Table of distance to the site's neighbours and substitution energy for indium-doped crystals

For 17 indium-doped crystals I give here the distance to the site's neighbours and substitution energy. The values come from my own calculations with SevenNet-0, run in SevenNet 0.13.0.

| crystal | crystal structure | defect | mean distance to neighbours (Å) | substitution energy (eV) |
|---|---|---|---|---|
| Sr2AlGa3Au4 | C222 | In-doped, cell of 30 atoms | 2.899 | 1.0 |
| Ir5Sn7 | I4mm | In-doped, cell of 36 atoms | 2.772 | 0.2 |
| Si3GeSnC3 | P3m1 | In-doped, cell of 32 atoms | 2.864 | 0.2 |
| SrNb2PbO6 | P4/mmm | In-doped, cell of 40 atoms | 2.997 | −0.5 |
| Al2SiO5 | Pnma | In-doped, cell of 32 atoms | 2.003 | 4.8 |
| Al10WMo | P312 | In-doped, cell of 36 atoms | 2.869 | 1.1 |
| MgRh2O4 | spinel | In-doped, cell of 56 atoms | 2.132 | 2.5 |
| Si3N4 | I-43d | In-doped, cell of 28 atoms | 2.111 | 4.4 |
| Mg2ZnCdO4 | Cm | In-doped, cell of 32 atoms | 2.134 | 2.8 |
| Mg2SiGeO6 | R3 | In-doped, cell of 40 atoms | 2.141 | 5.2 |
| Sn3PbTe4 | Cmmm | In-doped, cell of 32 atoms | 3.174 | 0.0 |
| SiGe | zinc blende | In-doped, cell of 32 atoms | 2.577 | 0.4 |
| Li5Tl2 | R-3m | In-doped, cell of 28 atoms | 3.062 | −0.2 |
| TiZnO3 | R3c | In-doped, cell of 40 atoms | 2.200 | 0.3 |
| TiTaAl6 | Cmmm | In-doped, cell of 32 atoms | 2.905 | 0.9 |
| Cs2PtBr6 | Fm-3m | In-doped, cell of 36 atoms | 2.725 | −1.7 |
| Co2NiSi6 | P-3m1 | In-doped, cell of 36 atoms | 2.510 | 0.9 |

I find the largest distance to the site's neighbours for In-doped Sn3PbTe4 and the smallest for In-doped Al2SiO5, at 3.174 Å and 2.003 Å respectively. On the whole, the distance to the site's neighbours is smaller where the substitution energy is higher. The tendency does not hold for In-doped Al10WMo and In-doped TiZnO3: with 1.1 eV the substitution energy of In-doped Al10WMo is higher than the 0.3 eV of In-doped TiZnO3, while the distance to the site's neighbours of In-doped Al10WMo, 2.869 Å, is larger than that of In-doped TiZnO3, 2.200 Å. Taking only the 3 crystals that contain magnesium, I get a mean distance to the site's neighbours of 2.136 Å. For the rest the mean is 2.691 Å. The defect energies are for neutral defects, with atoms exchanged with the pure elements.